Films with (11-20) faces that contain nitrogen, electron affinity and minimum direct gap

This table holds the calculated electron affinity and minimum direct gap of 10 films with (11-20) faces that contain nitrogen. The calculations were done in Quantum ESPRESSO 7.5 at the PBE level.

| crystal | crystal structure | film | electron affinity (eV) | minimum direct gap (eV) |
|---|---|---|---|---|
| ZnSnN2(11-20) | R3m | 8.5 Å | 4.955 | 0.25 |
| CaCN2(11-20) | R-3m | 9.3 Å | 1.593 | 3.07 |
| AlN(11-20) | – | 8 Å, Al at the surface | 2.956 | 2.69 |
| Al5Ga3B2N10(11-20) | – | 8 Å, B at the surface | 3.188 | 2.11 |
| YInN2(11-20) | R-3m | 3.4 Å | 3.443 | 0.91 |
| Sr2NF(11-20) | R-3m | 7.6 Å | 1.866 | 0.57 |
| GaAl3N4(11-20) | R-3m | 5.8 Å | 4.396 | 0.28 |
| Sr4HN2F(11-20) | – | 8 Å, H at the surface | 1.513 | 0.92 |
| AlGaPN(11-20) | P3m1 | 7.1 Å | 4.328 | 1.07 |
| InN(11-20) | wurtzite | 5.3 Å | 4.812 | 0.36 |

The electron affinity is largest for ZnSnN2(11-20) (4.955 eV) and smallest for Sr4HN2F(11-20) (1.513 eV). Crystals with a larger electron affinity mostly have a smaller minimum direct gap. AlN(11-20) and Sr4HN2F(11-20) go against this tendency. With an electron affinity of 2.956 eV, AlN(11-20) is above Sr4HN2F(11-20) (1.513 eV), while the minimum direct gap of AlN(11-20), 2.69 eV, is larger than that of Sr4HN2F(11-20), 0.92 eV.